## Computed maximum zone-centre phonon frequencies without LO shift across crystals that contain bismuth

The table lists the maximum zone-centre phonon frequencies without LO shift of 14 crystals that contain bismuth, calculated with SevenNet-0 in SevenNet. The column for mean atomic mass is derived from the formula, not from the calculations.

```
crystal       structure  mean atomic mass (u)  max. phonon at Γ, no LO shift (cm⁻¹)
LuBiSb               C2                168.57                                105.03
Au3Bi2            P-3m1                201.77                                106.50
MgHgBi     half-Heusler                144.62                                113.42
Pt8Bi2Te         P4/mmm                191.47                                155.72
HgRuBiP             R3m                135.40                                302.55
AlBiAsP            P3m1                 85.46                                387.20
LiBiO2             R-3m                 61.98                                409.10
ScBi3O6            P3m1                 76.79                                561.58
ScGe2BiO6          Amm2                 49.52                                600.43
NaPb2BiO6          P4mm                 74.24                                605.83
Sc2FeBiO6            R3                 45.07                                608.78
TiRuBi2O6        P4/mmm                 66.29                                673.76
TiPb2BiO6         Fm-3m                 76.72                                706.91
NbPb2BiO6        P4/mmm                 81.23                                725.05
```

On the whole, the maximum zone-centre phonon frequency without LO shift and the mean atomic mass move in opposite directions, with a higher maximum zone-centre phonon frequency without LO shift mostly matching a lower mean atomic mass. NbPb2BiO6 and LiBiO2 run against this tendency. NbPb2BiO6 has the higher maximum zone-centre phonon frequency without LO shift of the two (725.05 cm⁻¹ against 409.10 cm⁻¹), yet its mean atomic mass is higher (81.23 u against 61.98 u). The same kind of deviation occurs for TiPb2BiO6 and ScGe2BiO6. TiPb2BiO6 shows the higher maximum zone-centre phonon frequency without LO shift of the two, 706.91 cm⁻¹ compared with 600.43 cm⁻¹. Its mean atomic mass is still higher than that of ScGe2BiO6, 76.72 u compared with 49.52 u. The mean maximum zone-centre phonon frequency without LO shift is 611.43 cm⁻¹ among the 8 crystals that contain oxygen and 195.07 cm⁻¹ among the others. NbPb2BiO6 shows the highest maximum zone-centre phonon frequency without LO shift, 725.05 cm⁻¹. At the other end, LuBiSb has the lowest maximum zone-centre phonon frequency without LO shift, 105.03 cm⁻¹.